Calculated lattice parameter a and density for crystals with the zinc-blende structure

15 crystals with the zinc-blende structure were calculated with PBE in VASP 6.6.1. The table gives their lattice parameter a and density.

```
crystal  a (Å)  density (g/cm³)
IrO       4.78            12.67
IrBi      6.14            11.53
BePt      5.04            10.59
PtSb      6.00             9.74
TaPb      6.43             9.69
HgSe      6.27             7.54
HgTe      6.65             7.40
HgS       6.00             7.15
GaH       4.69             4.56
SnTe      7.21             4.36
LuSc      7.08             4.12
BaC       6.51             3.59
VSi       5.53             3.10
TiAl      6.02             2.27
BeH       3.66             1.36
```

IrO has the highest density in the table, 12.67 g/cm³, and BeH the lowest, 1.36 g/cm³. In this set, lattice parameter a shows no clear dependence on density. HgS 7.15 g/cm³, HgSe 7.54 g/cm³, HgTe 7.40 g/cm³. The density does not change in one direction down the group.